Each row of the table is one of 8 crystals that contain tellurium. The columns give the band gap and mean nearest-neighbour distance from PBE+D3(BJ) calculations. The unnamed code was used for all of them.

```
crystal            band gap (eV)  mean nearest-neighbour distance (Å)
As8Te9 (R-3m)               0.00                                 2.83
LaNdTe6 (Amm2)              0.00                                 3.15
BiSb3Te3Se2S (Cm)           0.00                                 2.75
Pt3Te4Se2 (Cm)              0.00                                 2.63
Ga4Te3Se (P-3m1)            0.24                                 2.54
Sb2TeSeS (R3m)              0.49                                 2.82
W2TeS3 (Pmn2_1)             0.70                                 2.46
Ga6TeSe2S3 (Cm)             0.97                                 2.43
```

Look at the mean nearest-neighbour distance and the band gap side by side. Where the mean nearest-neighbour distance is larger, the band gap is mostly smaller. An exception appears with Sb2TeSeS and Pt3Te4Se2. Of the two, Sb2TeSeS has the larger mean nearest-neighbour distance: 2.82 Å versus 2.63 Å. Its band gap, however, is larger: 0.49 eV versus 0.00 eV. As8Te9 and Sb2TeSeS are a useful pair. They share nearly the same mean nearest-neighbour distance (2.83 Å and 2.82 Å). Yet their band gap is clearly different (0.00 eV and 0.49 eV). Among the crystals that contain sulfur, 4 in all, the mean band gap is 0.54 eV. Among the remaining ones it is 0.06 eV.